**Silicon interstitials in crystals that contain germanium: maximum shift of a host atom and defect formation energy**

With MACE-MPA-0 in MACE, the maximum shift of a host atom and defect formation energy were calculated for 8 silicon interstitials in crystals that contain germanium. The table collects the results.

| crystal | crystal structure | defect | max. shift of a host atom (Å) | defect formation energy (eV) |
|---|---|---|---|---|
| Si3Ge5 | P-43m | Si interstitial, cell of 33 atoms | 0.1 | 2.7 |
| Si7Ge | Amm2 | Si interstitial, cell of 33 atoms | 0.1 | 2.8 |
| Si2Ge4SnPb | I-4 | Si interstitial, cell of 33 atoms | 0.1 | 1.8 |
| Si5Ge2 | Imm2 | Si interstitial, cell of 29 atoms | 1.3 | 3.1 |
| Si5Ge | C2/m | Si interstitial, cell of 25 atoms | 1.4 | 3.3 |
| SnGeSiC | P3m1 | Si interstitial, cell of 33 atoms | 1.4 | 3.0 |
| Si2GeO6 | C2 | Si interstitial, cell of 37 atoms | 1.7 | 1.6 |
| SiGe | wurtzite | Si interstitial, cell of 37 atoms | 2.6 | 2.3 |

Knowing the maximum shift of a host atom of a crystal here says little about its defect formation energy. At the top end of the defect formation energy range stands the Si interstitial in Si5Ge with 3.3 eV. The bottom end is the Si interstitial in Si2GeO6 with 1.6 eV.

The defects are neutral, and their energies are for atoms exchanged with the pure elements.